Density of states near the Fermi level, maximum atomic spin moment and work function for a set of films with (110) faces

For 7 films with (110) faces, we collect here the density of states near the Fermi level, maximum atomic spin moment and work function as obtained from r2SCAN calculations carried out in the unnamed plane-wave code. The crystal structures entering these calculations had been relaxed with PBE in a prior step.

| crystal | crystal structure | film | DOS within 0.2 eV of the Fermi level (states/eV per atom) | max. spin moment of an atom (μB) | work function (eV) |
|---|---|---|---|---|---|
| MnFeB8(110) | P2/m | 5.0 Å | 0.14 | 0.880 | 5.09 |
| NiMoSi(110) | – | 10 Å, Mo at the surface | 0.75 | 1.030 | 4.93 |
| CoPt(110) | P4/mmm | 5.7 Å | 0.95 | 2.285 | 5.03 |
| Fe3Si(110) | Fm-3m | 7.9 Å | 0.69 | 2.834 | 4.72 |
| Fe5Ni4Pt(110) | Pmmm | 8.4 Å | 0.72 | 3.249 | 4.92 |
| Fe2NiRu(110) | P4/mmm | 8.4 Å | 0.69 | 3.275 | 4.78 |
| GdScSi2(110) | Amm2 | 8.4 Å | 0.63 | 7.137 | 3.65 |

In most cases, a crystal with a larger maximum atomic spin moment than another has a smaller work function. An example of an exception is provided by CoPt(110) and NiMoSi(110). The maximum atomic spin moment is larger for CoPt(110) (2.285 μB) than for NiMoSi(110) (1.030 μB), but the work function is larger for CoPt(110), at 5.03 eV against 4.93 eV. The largest maximum atomic spin moment in the table belongs to GdScSi2(110) (7.137 μB), and the smallest to MnFeB8(110) (0.880 μB).